The following effective electron mass, band gap and density values were obtained from Quantum ESPRESSO 7.5 calculations with PBE. The set comprised 13 crystals of space group C2 that contain oxygen.

```
crystal        electron mass (mₑ)  band gap (eV)  density (g/cm³)
Hf2GeO6                     0.625           4.32            4.494
LiScBi2O7                   0.498           0.80            6.303
Na2AlGaSi4O12               0.448           4.65            3.477
Sc2TaNbO8                   2.302           3.33            6.037
Li4ZrPbO6                   0.662           2.40            5.439
Bi2AsPO8                    0.879           3.38            6.032
GePb2O6                     0.199           0.30            7.753
Cs2BiPO4                    0.993           1.87            4.947
Au2BiAsO8                   1.507           1.10            6.415
LiScAs2O7                   0.596           3.44            3.634
Li2AlInW4O16                2.466           2.96            7.049
SiO2                        0.582           5.65            1.903
Cs2BiSbO4                   0.897           2.30            5.339
```

As a rule, where the density was higher, the band gap was smaller. Against the tendency, Sc2TaNbO8 shows a higher density than Cs2BiPO4 (6.037 g/cm³ vs. 4.947 g/cm³), while its band gap is larger (3.33 eV vs. 1.87 eV).